We calculated the mean nearest-neighbour distance and surface energy of 9 films with (010) faces that contain nickel with PBEsol in Quantum ESPRESSO. The table reports the results.

<table>
<tr><th>crystal</th><th>crystal structure</th><th>film</th><th>mean nearest-neighbour distance (Å)</th><th>surface energy (J/m²)</th></tr>
<tr><td>CoNiRu(010)</td><td>Imm2</td><td>8.8 Å</td><td>2.43</td><td>3.218</td></tr>
<tr><td>NiPtRu2(010)</td><td>Cm</td><td>5.3 Å</td><td>2.46</td><td>2.872</td></tr>
<tr><td>FeCoNi(010)</td><td>Imm2</td><td>8.8 Å</td><td>2.43</td><td>2.795</td></tr>
<tr><td>Al3Ni(010)</td><td>C2/m</td><td>6.9 Å</td><td>2.53</td><td>1.339</td></tr>
<tr><td>NiPtSi2(010)</td><td>Pmc2_1</td><td>17.4 Å</td><td>2.32</td><td>2.339</td></tr>
<tr><td>Ni2SiGe(010)</td><td>P2_1/m</td><td>5.1 Å</td><td>2.26</td><td>1.877</td></tr>
<tr><td>NiPdGe2(010)</td><td>P2_1/m</td><td>3.5 Å</td><td>2.40</td><td>1.302</td></tr>
<tr><td>YNi(010)</td><td>Pnma</td><td>4.1 Å</td><td>2.45</td><td>1.369</td></tr>
<tr><td>VCo2NiSi2(010)</td><td>P2_1/m</td><td>7.1 Å</td><td>2.26</td><td>2.731</td></tr>
</table>

No clear trend links the mean nearest-neighbour distance to the surface energy here. The surface energy is highest for CoNiRu(010) (3.218 J/m²). It is lowest for NiPdGe2(010) (1.302 J/m²). A mean surface energy of 2.915 J/m² holds for the 3 crystals that contain cobalt. The rest have a mean of 1.850 J/m².